# Computed electron affinity and ionisation energy: single layers

Each row of the table below is one of 11 single layers. The columns give the electron affinity and ionisation energy, which we calculated with HSE06@PBE in GPAW. The structures used here came from an earlier relaxation with PBEsol.

| crystal | electron affinity (eV) | ionisation energy (eV) |
|---|---|---|
| MgPbO2 | 2.564 | 5.293 |
| SnO | 2.720 | 6.014 |
| AlBP2 | 3.338 | 5.634 |
| GaIn5Te4Se2 | 3.619 | 5.848 |
| BiSbBr6 | 3.880 | 7.196 |
| GaIn5Te2Se4 | 3.965 | 6.075 |
| PbP | 4.532 | 5.574 |
| ZrHf2Se2S4 | 4.721 | 6.350 |
| ZrMo2O8 | 4.891 | 9.990 |
| ZnGeBr6 | 5.110 | 7.729 |
| HfSn2S6 | 5.432 | 7.434 |

Looking down the ionisation energy column, we found the largest value for ZrMo2O8 (9.990 eV) and the smallest for MgPbO2 (5.293 eV). The ionisation energy and the electron affinity tended to move together. Crystals whose ionisation energy was higher mostly had an electron affinity that was larger. The trend did not hold for every pair. SnO had the higher ionisation energy (6.014 eV against 5.574 eV), yet its electron affinity (2.720 eV) was smaller than that of PbP (4.532 eV). We found a further exception when we compared ZrMo2O8 with HfSn2S6. The ionisation energy of ZrMo2O8 was higher, at 9.990 eV against 7.434 eV, while its electron affinity was smaller, at 4.891 eV against 5.432 eV. The ionisation energy alone did not fix the electron affinity. For example, AlBP2 (5.634 eV) and PbP (5.574 eV) were very close in ionisation energy, but their electron affinity values, 3.338 eV and 4.532 eV, were clearly apart.